# Crystals that contain cobalt: calculated formation energy and degree of spin polarisation near the Fermi level

We calculated the formation energy and degree of spin polarisation near the Fermi level of 12 crystals that contain cobalt with PBEsol, using GPAW, and the results are collected in the table.

| crystal | structure | formation energy (eV/atom) | degree of spin polarisation (%) |
|---|---|---|---|
| CoRu2 | fluorite | 0.7711 | 13 |
| Sc2GaCo | P4/mmm | -0.5247 | 14 |
| CoAs | wurtzite | 0.0349 | 28 |
| Co6Ir | R-3 | 0.0445 | 29 |
| Fe5Co3Ni2 | Cmmm | 0.0165 | 38 |
| In2CoNi2 | P3m1 | 0.0628 | 57 |
| CoCu2Sn | P-6m2 | 0.4592 | 63 |
| Co3Cu5 | Im-3m | 0.2527 | 68 |
| Co2NiAg | P3m1 | 0.2678 | 68 |
| Fe4Co3Ni | P4/mmm | 0.0035 | 70 |
| CoAg | R-3m | 0.4454 | 73 |
| V2Mn3Ga2Co | R3m | -0.2863 | 77 |

In this set, the degree of spin polarisation near the Fermi level does not follow the formation energy in any recognisable way. The formation energy spans from -0.5247 eV/atom for Sc2GaCo up to 0.7711 eV/atom for CoRu2.